**Calculated minimum direct gaps for crystals that contain tin**

For 10 crystals that contain tin, I calculated the minimum direct gaps with rev-vdW-DF2 in VASP 6.6.1, and the results are in the table below. For the geometries, I used structures relaxed with PBE+D3(BJ). As for the mean atomic mass, that is taken from the formula rather than calculated.

```
crystal    structure  mean atomic mass (u)  minimum direct gap (eV)
HfSn2SeS5         Cm                 72.80                     0.75
Sn4Se5S3          Pm                 80.49                     0.72
PtSnSe2S2       P2/m                 89.31                     0.56
MgSnO2          P4mm                 43.75                     1.94
ZnSnO2          P4mm                 54.02                     1.82
Sn2Se3S           Pm                 84.40                     0.66
SnS2       CdI2 type                 60.94                     1.62
SnPbO3          Cmcm                 74.78                     2.02
CdSnO2          P4mm                 65.78                     1.08
BaSnF4        P4/nmm                 55.34                     3.58
```

- There is a tendency for a larger minimum direct gap to come with a lower mean atomic mass.
- Against this, SnPbO3 has a larger minimum direct gap than SnS2 (2.02 eV against 1.62 eV), while its mean atomic mass is higher: 74.78 u against 60.94 u.
- Likewise, BaSnF4 has a larger minimum direct gap than MgSnO2, 3.58 eV against 1.94 eV, but a higher mean atomic mass, 55.34 u against 43.75 u.
- A mean minimum direct gap of 0.67 eV holds for the 4 crystals that contain selenium, compared with 2.01 eV for the others.
- BaSnF4 has the largest minimum direct gap in the table, at 3.58 eV, and PtSnSe2S2 the smallest, at 0.56 eV.